Fermi velocity, lattice parameter a and density of states near the Fermi level of crystals with the Heusler structure

Here we collect 17 crystals with the Heusler structure together with their Fermi velocity, lattice parameter a and density of states near the Fermi level. Every value was calculated with LDA, using GPAW 26.7.0.

| crystal | mean Fermi velocity (×10⁵ m/s) | a (Å) | DOS within 0.2 eV of the Fermi level (states/eV per atom) |
|---|---|---|---|
| Zn2AgAu | 14.475 | 6.17 | 0.2 |
| MgAlAg2 | 13.032 | 6.35 | 0.2 |
| CuAg2Sn | 12.033 | 6.40 | 0.2 |
| LiAl2Pd | 10.751 | 6.00 | 0.2 |
| LiIn2Ir | 9.184 | 6.37 | 0.4 |
| MnAlAu2 | 7.862 | 6.24 | 0.4 |
| MgNi2Sb | 6.645 | 6.02 | 0.4 |
| ScPt2Sn | 6.348 | 6.47 | 0.5 |
| ScInAg2 | 6.308 | 6.59 | 0.4 |
| Li2CuAs | 5.949 | 5.86 | 0.3 |
| LiNi2Sn | 5.700 | 5.84 | 0.6 |
| AlNi2Ag | 5.479 | 5.81 | 0.6 |
| Ti2RuMo | 4.936 | 6.11 | 0.9 |
| GaFeCo2 | 4.634 | 5.59 | 0.4 |
| Al2NiRu | 4.633 | 5.80 | 0.4 |
| TiZnPt2 | 4.483 | 6.12 | 0.7 |
| TiPd2Sn | 3.399 | 6.32 | 0.6 |

The density of states near the Fermi level and the Fermi velocity tend to move in opposite directions: crystals with a higher density of states near the Fermi level usually have a lower Fermi velocity. LiNi2Sn and Al2NiRu go against this. Although LiNi2Sn has the higher density of states near the Fermi level of the two (0.6 states/eV per atom and 0.4 states/eV per atom), its Fermi velocity of 5.700 ×10⁵ m/s is higher than the 4.633 ×10⁵ m/s of Al2NiRu. The Fermi velocity ranges from 3.399 ×10⁵ m/s for TiPd2Sn up to 14.475 ×10⁵ m/s for Zn2AgAu. Averaged over the 5 crystals that contain silver, the Fermi velocity is 10.265 ×10⁵ m/s, compared with 6.210 ×10⁵ m/s for the remaining crystals.